I calculated the minimum direct gaps of 12 crystals that contain tellurium with WC in FLEUR. The results are in the table. The structures used here were relaxed beforehand with HSE06. The mean atomic mass is not an output of the calculations but is fixed by the formula.

```
crystal   structure  minimum direct gap (eV)  mean atomic mass (u)
Ge4Te3Se         Pm                    0.400                    94
SnPb5Te6       C2/m                    0.459                   160
CdTe       wurtzite                    0.562                   120
PbTe      rock salt                    0.710                   167
Al2HgTe4      P-42m                    0.840                   109
ZnTe       wurtzite                    1.058                    96
AlCuTe2       I-42d                    1.065                    86
Mg3HgTe4      P-43m                    1.102                    98
MgCdTe2       P-4m2                    1.326                    98
CaAl2Te4      P-42m                    1.381                    86
ZnAl2Te4      P-42m                    1.544                    90
Mg4Te3S          Cm                    1.799                    64
```

Mg4Te3S has the largest minimum direct gap in the table (1.799 eV). The smallest minimum direct gap belongs to Ge4Te3Se (0.400 eV). There is a tendency for the mean atomic mass to be lower in crystals whose minimum direct gap is larger. Compare Al2HgTe4 with Ge4Te3Se: minimum direct gap 0.840 eV against 0.400 eV, mean atomic mass 109 u against 94 u. The minimum direct gap of Al2HgTe4 is larger, and still its mean atomic mass is higher. Of the crystals, 3 contain magnesium. Their mean minimum direct gap is 1.409 eV, that of the others 0.891 eV.